Computed distance to the site's neighbours and change in volume per atom of selected point defects in crystals that contain platinum

The following table gives calculated distance to the site's neighbours and change in volume per atom for 15 point defects in crystals that contain platinum. The calculations used PBEsol and were carried out with VASP.

```
crystal      crystal structure                                             defect  mean distance to neighbours (Å)  change in volume (%)
LaPt5                   P6/mmm                                             25% Ba                             3.38                 0.843
La3Pt3Bi4                I-43d                                           8.33% Hf                             3.24                -1.165
La2AuPt                   Amm2                                           8.33% Sr                             3.19                 0.495
Al2Cu4Pt                   R3m                                             25% Cd                             2.90                10.736
Pt3Pb               Cu3Au type                         Sb-doped, cell of 32 atoms                             2.84                -0.371
Ag2Pt3                    C2/m                                           8.33% Cd                             2.82                 0.421
PtWMo2                    Amm2                         Nb-doped, cell of 32 atoms                             2.82                 0.458
AuPt3                     Cmmm                                           8.33% Ag                             2.81                 0.592
PdPt                    P4/mmm  12.5% Pb, −0.5% biaxial strain in the (001) plane                             2.80                 2.434
Hg2Pt                   P4/mmm                         Co-doped, cell of 24 atoms                             2.75                -1.750
Al6Ni3PtRu2             P4/mmm                         Fe-doped, cell of 48 atoms                             2.69                -0.578
Al4CuPt3                    R3                         Ag-doped, cell of 32 atoms                             2.66                 1.009
CoNiPt                  P4/nmm                                             25% Pd                             2.62                -0.495
BaPt                 NiAs type                                             25% Al                             2.43                 5.632
PdPtSi                   I-4m2                         Co-doped, cell of 24 atoms                             2.36                -1.464
```

Values of the change in volume per atom lie between -1.750 %, for Co-doped Hg2Pt, and 10.736 %, for Al2Cu4Pt with 25% Cd. In this table, the distance to the site's neighbours and the change in volume per atom show no clear relation. For the 3 crystals that contain aluminium, the change in volume per atom averages 3.722 %. The other crystals average 0.469 %.